### Calculated minimum direct gaps: crystals that contain arsenic

The minimum direct gaps in the following table are calculated values. They were obtained with B3LYP in PySCF for 11 crystals that contain arsenic. The crystal structures were relaxed beforehand with PBEsol, a different method from the one used for these calculations. The column with the mean atomic mass was not calculated in the simulations but taken from the formula of each crystal.

```
crystal      structure  minimum direct gap (eV)  mean atomic mass (u)
Ga2AsP           P-4m2                    2.210                 61.34
AlGa2As3          P3m1                    1.895                 65.20
Al4As3P          P-43m                    2.799                 45.46
Al3SbAs2          P3m1                    1.958                 58.76
AlIn2As3          P3m1                    1.301                 80.23
Al3SbAsP          P3m1                    1.931                 51.43
GaAs       zinc blende                    1.492                 72.32
AlIn3As4         I-42m                    1.206                 83.89
Al2InAs2P        I-4m2                    2.471                 58.27
Al2AsP           P-4m2                    2.929                 39.96
Al4Sb2AsP         Pmm2                    1.932                 57.17
```

Crystals with a higher mean atomic mass tend to have a smaller minimum direct gap. Ga2AsP and Al3SbAsP go against this tendency. The mean atomic mass is 61.34 u for Ga2AsP and 51.43 u for Al3SbAsP, so it is higher for Ga2AsP, but the minimum direct gap of Ga2AsP is larger: 2.210 eV compared with 1.931 eV. The 6 crystals that contain phosphorus have a mean minimum direct gap of 2.379 eV, the others one of 1.570 eV.